Results for the density and mean nearest-neighbour distance of crystals of four elements

Using VASP 6.6.1 and r2SCAN, we determined the density and mean nearest-neighbour distance of 13 crystals of four elements. The table summarizes these results. Unlike the other columns, the mean atomic mass was derived from the formula rather than calculated.

| crystal | density (g/cm³) | mean atomic mass (u) | mean nearest-neighbour distance (Å) |
|---|---|---|---|
| In8Cu2AgAu (P422) | 8.906 | 112.54 | 2.844 |
| Cs3RbPt2Cl12 (P-4m2) | 4.030 | 72.21 | 2.621 |
| CdAg2SnSe4 (Ama2) | 5.590 | 95.34 | 2.577 |
| PtWMoSi3 (Amm2) | 10.908 | 93.19 | 2.561 |
| In2BSb2As (Pm) | 5.750 | 93.15 | 2.442 |
| MgCu7Se2S6 (P3m1) | 4.582 | 51.21 | 2.263 |
| SrNb2SnO6 (P4/mmm) | 6.140 | 48.81 | 2.182 |
| ZrSnPb2O6 (P4mm) | 8.431 | 72.03 | 2.141 |
| SrHfFe2O6 (R32) | 6.836 | 47.38 | 2.009 |
| TaNbW2O8 (Cmm2) | 9.227 | 64.13 | 1.996 |
| Nb2VSnO8 (Imm2) | 5.736 | 40.29 | 1.991 |
| SiGeSn4O8 (P3m1) | 5.157 | 50.25 | 1.939 |
| CuAgC4N6 (Amm2) | 3.042 | 25.29 | 1.314 |

The mean nearest-neighbour distance tended to rise with the mean atomic mass. The comparison of TaNbW2O8 with SrNb2SnO6 ran counter to this: a mean atomic mass of 64.13 u against 48.81 u came with a mean nearest-neighbour distance of 1.996 Å against 2.182 Å, so the mean nearest-neighbour distance of TaNbW2O8 was smaller.